Here we have 9 point defects in crystals that contain silicon. For each one, the maximum atomic spin moment and gap between filled and empty levels were calculated with LDA in VASP 6.6.1. The structures were relaxed beforehand. That was done with r2SCAN.

```
crystal	crystal structure	defect	max. spin moment of an atom (μB)	gap between filled and empty levels (eV)
MgSiO3	C2/c	25% Sb	0.21	0.00
SiO2	C2	H interstitial, cell of 25 atoms	0.35	3.65
MgCdSiSnO6	R3	Cd-on-Sn antisite, cell of 70 atoms	0.21	0.25
SrSiO3	C2/c	In-doped, cell of 30 atoms	0.14	0.00
CoSi	P2_13	Ni-doped, cell of 32 atoms	0.00	0.00
MgSiP2	I-42d	Ge-doped, cell of 40 atoms	0.24	0.05
ZnSiO3	Imm2	N-doped, cell of 50 atoms	0.45	0.55
Si	diamond	Cr-doped, cell of 54 atoms	2.19	0.22
ZnSiN2	Pna2_1	Sb-doped, cell of 32 atoms	0.16	0.00
```

The gap between filled and empty levels and the maximum atomic spin moment tend to move together. A larger gap between filled and empty levels usually comes with a larger maximum atomic spin moment. There can be exceptions. Compare the H interstitial in SiO2 with Cr-doped Si. The gap between filled and empty levels is 3.65 eV for the H interstitial in SiO2 and 0.22 eV for Cr-doped Si. The maximum atomic spin moment is 0.35 μB for the H interstitial in SiO2 and 2.19 μB for Cr-doped Si. So here the trend breaks, since the maximum atomic spin moment of the H interstitial in SiO2 is smaller.